Each row of the table is one of 7 crystals that contain potassium. The columns give the mean nearest-neighbour distance, elastic constant C13 and elastic constant C12. All entries were obtained with LDA in VASP.

| crystal | structure | mean nearest-neighbour distance (Å) | C13 (GPa) | C12 (GPa) |
|---|---|---|---|---|
| KNa2BN2 | I4/mmm | 1.949 | 40.5 | 23.37 |
| K2PdC2 | P-3m1 | 2.064 | 13.4 | 22.21 |
| K2TaNbO6 | P4/mmm | 2.141 | 81.7 | 81.73 |
| K2TaNbS6 | P4/mmm | 2.584 | 43.0 | 42.98 |
| CsKHI | P4mm | 2.921 | 7.0 | 9.49 |
| KNaTe | P4/nmm | 3.184 | 15.5 | 8.59 |
| RbKIBr | R3m | 3.307 | 14.7 | 9.44 |

- Crystals with a higher elastic constant C12 mostly have a smaller mean nearest-neighbour distance.
- K2TaNbO6 and KNa2BN2 go against this tendency. K2TaNbO6 has the higher elastic constant C12, 81.73 GPa against 23.37 GPa. Yet its mean nearest-neighbour distance is larger, 2.141 Å against 1.949 Å.
- Sorted by mean nearest-neighbour distance, the table starts with KNa2BN2 at 1.949 Å. It ends with RbKIBr at 3.307 Å.